### Calculated volume per atom and density for crystals that contain zinc

This table holds volume per atom and density for 15 crystals that contain zinc. The values come from PET-OMAD-S+D3(BJ) calculations in UPET.

```
crystal             volume per atom (Å³)  density (g/cm³)
Mg3Zn2HgO6 (C2)                    12.39            5.588
MgZnSe2 (P3m1)                     23.44            4.386
ZnCdSe2 (R3m)                      24.38            5.718
Zn2BeSeS2 (I-4m2)                  17.87            4.381
Zn3Te2Se (P3m1)                    25.20            5.825
ZnCdSe2 (P3m1)                     24.37            5.719
Zn6Te2Se3S (C2)                    22.77            5.569
MgZnCd2S4 (Cm)                     22.09            4.160
Zn3GaBN4 (Cc)                      12.04            5.097
ZnCd3Se4 (Cm)                      25.77            5.788
MgZn3Si2Sn2N8 (C2)                 11.63            5.589
Ta2ZnO6 (C2)                       12.05            8.011
Mg3Zn5S8 (Pm)                      19.85            3.432
Mg7ZnO8 (Cmmm)                      9.19            4.105
ZnO (zinc blende)                  11.58            5.833
```

Across these entries, density and volume per atom vary without a clear connection. The density follows from the mean atomic mass over the volume per atom, times 1.6605 to convert from u/Å³ to g/cm³. For ZnCdSe2 (P3m1) and ZnO, the density is close (5.719 g/cm³, 5.833 g/cm³), while the volume per atom is not (24.37 Å³, 11.58 Å³).

Calculations of this kind do not show whether all of these crystals can be made, and some exist only on paper.